I ran r2SCAN calculations in VASP for 14 crystals that contain zinc. The table gives their net spin moments per atom. The geometries come from an earlier relaxation with PBEsol. That is not the method behind the values here. The mean atomic mass is not a result of the calculations. It follows from the formula.

```
crystal       structure  mean atomic mass (u)  net moment per atom (μB)
ZnNi2O4            Imma                    35                     0.124
ZnCuF4             Cmmm                    34                     0.167
ZnNi4O5            Immm                    38                     0.800
Mn3Zn            I4/mmm                    58                     0.640
MnZnSe2           P-3m1                    70                     1.250
ZnNi6Ge          P4/mmm                    61                     0.234
ZnCuH4S2O10         P-1                    20                     0.056
ZnNi2O4          spinel                    35                     0.286
MnZnTe2            R-3m                    94                     1.120
EuZnCdP2           P3m1                    78                     1.400
La2Zn2CoNi7       P-6m2                    73                     0.182
Mn2ZnS4          spinel                    43                     1.072
DyZnPO             R-3m                    69                     1.233
ZnNi3        Cu3Au type                    60                     0.358
```

Crystals with a higher mean atomic mass mostly have a larger net spin moment per atom as well. It is a tendency, not a strict rule. Against this, La2Zn2CoNi7 has a higher mean atomic mass than Mn2ZnS4 (73 u against 43 u). Its net spin moment per atom, 0.182 μB, is smaller than that of Mn2ZnS4, 1.072 μB. A further case is ZnNi6Ge next to ZnNi4O5. The mean atomic mass is 61 u for ZnNi6Ge and 38 u for ZnNi4O5, which makes it higher for ZnNi6Ge. The net spin moment per atom of ZnNi6Ge, at 0.234 μB, is still smaller than that of ZnNi4O5, at 0.800 μB. The 6 crystals that contain nickel have a mean net spin moment per atom of 0.331 μB. The others average 0.867 μB.